The table below lists density of states near the Fermi level, defect formation energy, outward shift of the neighbours and maximum shift of a host atom for 11 copper vacancies. All values were calculated at the PBE level with Quantum ESPRESSO 7.5.

```
crystal  crystal structure                                                                               defect  DOS within 0.4 eV of the Fermi level (states/eV per atom)  defect formation energy (eV)  mean outward shift of neighbours (Å)  max. shift of a host atom (Å)
Ti2AlCu               Pmmm                                                         Cu vacancy, cell of 31 atoms                                                      1.040                          2.04                                  0.03                           0.12
Ni2Cu            CdI2 type                                                         Cu vacancy, cell of 26 atoms                                                      1.266                          1.31                                 -0.02                           0.04
Al4CuRu               R-3m                                                         Cu vacancy, cell of 23 atoms                                                      0.402                          1.11                                 -0.01                           0.02
Al4CuRh               I422                                                         Cu vacancy, cell of 23 atoms                                                      0.441                          1.10                                 -0.04                           0.05
Cu2NF                P-4m2                                                         Cu vacancy, cell of 31 atoms                                                      0.411                          1.10                                  0.07                           0.29
Zr2CuOs             P4/mmm                                                         Cu vacancy, cell of 31 atoms                                                      0.767                          1.09                                 -0.05                           0.05
LiCu3               I4/mmm  Cu vacancy (site 1 of 2), −0.5% biaxial strain in the (110) plane, cell of 31 atoms                                                      0.323                          0.96                                 -0.02                           0.14
SrCu5               P6/mmm   Cu vacancy (6-fold site), +3% biaxial strain in the (0001) plane, cell of 35 atoms                                                      0.403                          0.69                                  0.01                           0.13
Al2CuIr               Pmmm                  Cu vacancy, −3% biaxial strain in the (100) plane, cell of 31 atoms                                                      0.339                          0.33                                 -0.03                           0.07
Cd5Cu2            P6_3/mmc                                          Cu vacancy (12-fold site), cell of 27 atoms                                                      0.278                          0.33                                 -0.01                           0.25
CuS               P6_3/mmc                                           Cu vacancy (3-fold site), cell of 35 atoms                                                      0.393                          0.32                                 -0.04                           0.06
```

The defect formation energy and the density of states near the Fermi level broadly rise together: a higher defect formation energy usually comes with a higher density of states near the Fermi level. A counterexample is the Cu vacancy in Al4CuRu against the Cu vacancy in Zr2CuOs: its defect formation energy is higher (1.11 eV against 1.09 eV), but its density of states near the Fermi level of 0.402 states/eV per atom is lower than the 0.767 states/eV per atom of the Cu vacancy in Zr2CuOs. The highest density of states near the Fermi level in the table belongs to the Cu vacancy in Ni2Cu (1.266 states/eV per atom), the lowest to the Cu vacancy in Cd5Cu2 (0.278 states/eV per atom). Only neutral defects are considered. Atoms are exchanged with the pure elements.